# Table of density of states near the Fermi level and Fermi velocity for crystals that contain iodine

Calculations with r2SCAN in VASP 6.6.1 give the density of states near the Fermi level and Fermi velocity of 9 crystals that contain iodine. The table collects the results. A prior relaxation with PBEsol provided the crystal structures. One column differs in kind. The mean atomic mass follows from the formula and is not a calculated result.

```
crystal  structure  DOS within 0.2 eV of the Fermi level (states/eV per atom)  mean Fermi velocity (×10⁵ m/s)  mean atomic mass (u)
Mn2PI         P3m1                                                        0.9                             1.9                  66.9
NaTiIN         R3m                                                        0.2                             2.5                  52.9
Fe2PI         R-3m                                                        0.6                             2.6                  67.4
Co2PI         R-3m                                                        0.6                             2.7                  68.9
NiAgPI         R3m                                                        0.5                             3.4                  81.1
Ni2PI         R-3m                                                        0.6                             4.2                  68.8
InAgPI         R3m                                                        0.2                             5.2                  95.1
Zn2PI         R-3m                                                        0.2                             5.6                  72.2
AgAsPI        Pmm2                                                        0.4                             7.4                  85.2
```

Of all entries, AgAsPI has the highest Fermi velocity (7.4 ×10⁵ m/s). At the other end stands Mn2PI, with 1.9 ×10⁵ m/s. A trend is visible. Crystals with a higher Fermi velocity mostly show a higher mean atomic mass. Not every pair follows this. NaTiIN has a Fermi velocity of 2.5 ×10⁵ m/s, and Mn2PI one of 1.9 ×10⁵ m/s. The mean atomic mass of NaTiIN is lower, however, at 52.9 u compared with 66.9 u. The 3 crystals that contain silver have a mean Fermi velocity of 5.3 ×10⁵ m/s. For the others, the mean is 3.2 ×10⁵ m/s.